Below are the ionisation energy and band gap of 16 films with (010) faces. None of these numbers comes from experiment. They were all calculated in GPAW at the PBEsol level.

| crystal | crystal structure | film | ionisation energy (eV) | band gap (eV) |
|---|---|---|---|---|
| SiGe(010) | Imm2 | 12.9 Å, H-capped | 4.345 | 0.40 |
| Pb2TeS(010) | C2/m | 17.6 Å | 4.518 | 0.78 |
| PbTe(010) | – | 8 Å, Te at the surface | 4.706 | 0.50 |
| In3SbAsP(010) | Cm | 8.7 Å | 4.898 | 0.99 |
| Ge2SeS(010) | Cm | 3.8 Å | 4.959 | 0.98 |
| InTe(010) | C2/m | 8.8 Å | 4.998 | 0.51 |
| Sn2PbO3(010) | P2_1/m | 3.9 Å | 5.001 | 1.59 |
| ZrHfS4(010) | P2_1/m | 5.6 Å | 5.023 | 0.70 |
| Mg2ZnHg2Te5(010) | Cm | 6.8 Å | 5.273 | 1.48 |
| In4AsP3(010) | Cm | 8.4 Å | 5.316 | 1.40 |
| AlInAsP(010) | Cc | 8.2 Å | 5.362 | 1.27 |
| Pb3C3S2O7(010) | – | 8 Å, S at the surface | 5.646 | 2.19 |
| Na2SO4(010) | Fddd | 12.2 Å | 6.431 | 4.45 |
| ZrHfO4(010) | Pc | 10.5 Å | 7.234 | 3.90 |
| HfTiO4(010) | P2_1/m | 5.8 Å | 7.596 | 4.13 |
| SiGeO4(010) | Pmn2_1 | 17.3 Å | 8.303 | 3.03 |

Which crystal has the highest ionisation energy? It is SiGeO4(010), at 8.303 eV. The lowest belongs to SiGe(010), at 4.345 eV. Now compare ionisation energy and band gap. Crystals with a higher ionisation energy mostly have a larger band gap as well. This is a tendency, not a strict rule. The trend does not hold for every pair. Compare ZrHfS4(010) with In3SbAsP(010). The ionisation energy of ZrHfS4(010) is 5.023 eV, that of In3SbAsP(010) is 4.898 eV. But the band gap of ZrHfS4(010) is smaller, at 0.70 eV against 0.99 eV.